### Density, volume per atom and minimum direct gap of crystals of space group I4/mmm

This table gives calculated density, volume per atom and minimum direct gap of 10 crystals of space group I4/mmm. The calculations were done with rev-vdW-DF2 in CP2K. Unlike the other values, the mean atomic mass comes directly from the formula.

| crystal | density (g/cm³) | volume per atom (Å³) | mean atomic mass (u) | minimum direct gap (eV) |
|---|---|---|---|---|
| Ba2HfO4 | 7.4 | 16.68 | 73.9 | 3.6 |
| HgI | 7.5 | 36.23 | 163.7 | 1.6 |
| Sr2ZnP2 | 3.4 | 29.56 | 60.5 | 0.8 |
| Sc2GaN3 | 5.1 | 10.94 | 33.6 | 0.5 |
| Sr2ZnN2 | 4.6 | 19.25 | 53.7 | 0.7 |
| Na2HgO2 | 5.9 | 15.57 | 55.7 | 1.8 |
| Ba2PbO4 | 7.1 | 18.23 | 78.0 | 1.6 |
| Cs2SnPbBr2Cl4 | 3.9 | 38.13 | 89.3 | 1.2 |
| InCl | 3.7 | 33.90 | 75.1 | 1.6 |
| Sr2ZnAs2 | 4.0 | 32.12 | 78.1 | 0.5 |

Crystals with higher mean atomic masses mostly have larger volumes per atom as well. Ba2HfO4 and Sr2ZnN2 go against this. Ba2HfO4 has the higher mean atomic mass (73.9 u against 53.7 u), yet its volume per atom, 16.68 Å³, is smaller than that of Sr2ZnN2, 19.25 Å³.

Averaged over the 3 crystals that contain oxygen, the volume per atom is 16.83 Å³. For the remaining crystals it is 28.59 Å³. Ba2HfO4 and InCl have nearly the same mean atomic mass (73.9 u and 75.1 u) but clearly different volumes per atom (16.68 Å³ and 33.90 Å³). The values Sr2ZnN2 19.25 Å³, Sr2ZnP2 29.56 Å³, Sr2ZnAs2 32.12 Å³ show the volume per atom rising at each step down the group.